The following table gathers calculated elastic constant C13 and lattice parameter a for 9 crystals of space group P-3m1 that contain nitrogen. The calculations were performed in VASP 6.6.1 at the PBEsol level.

<table>
<tr><th>crystal</th><th>C13 (GPa)</th><th>a (Å)</th></tr>
<tr><td>CrMoN2</td><td>232.3</td><td>2.766</td></tr>
<tr><td>Nb4Ru2CN</td><td>178.8</td><td>3.041</td></tr>
<tr><td>Hf3CN2</td><td>167.9</td><td>3.208</td></tr>
<tr><td>TaNbN2</td><td>162.7</td><td>2.944</td></tr>
<tr><td>Ti3C2N</td><td>140.8</td><td>3.015</td></tr>
<tr><td>Hf3C2N</td><td>137.6</td><td>3.234</td></tr>
<tr><td>Zr3C2N</td><td>131.2</td><td>3.279</td></tr>
<tr><td>LaY2N3</td><td>89.6</td><td>3.517</td></tr>
<tr><td>LuY2N3</td><td>89.5</td><td>3.396</td></tr>
</table>

Taken as a whole, the table shows the elastic constant C13 decreasing as the lattice parameter a increases, albeit not in every case. The tendency does not hold for Nb4Ru2CN and TaNbN2. Although the lattice parameter a of Nb4Ru2CN is larger (3.041 Å as against 2.944 Å), its elastic constant C13 of 178.8 GPa is higher than the 162.7 GPa of TaNbN2. A similar departure is seen for Hf3CN2 relative to Ti3C2N: with a lattice parameter a of 3.208 Å against 3.015 Å, Hf3CN2 has the larger value, and yet its elastic constant C13 is higher, 167.9 GPa compared with 140.8 GPa for Ti3C2N. The extremes of elastic constant C13 are found in CrMoN2 (232.3 GPa) and LuY2N3 (89.5 GPa). Down the group, the elastic constant C13 follows no single direction: Ti3C2N 140.8 GPa, Zr3C2N 131.2 GPa, Hf3C2N 137.6 GPa.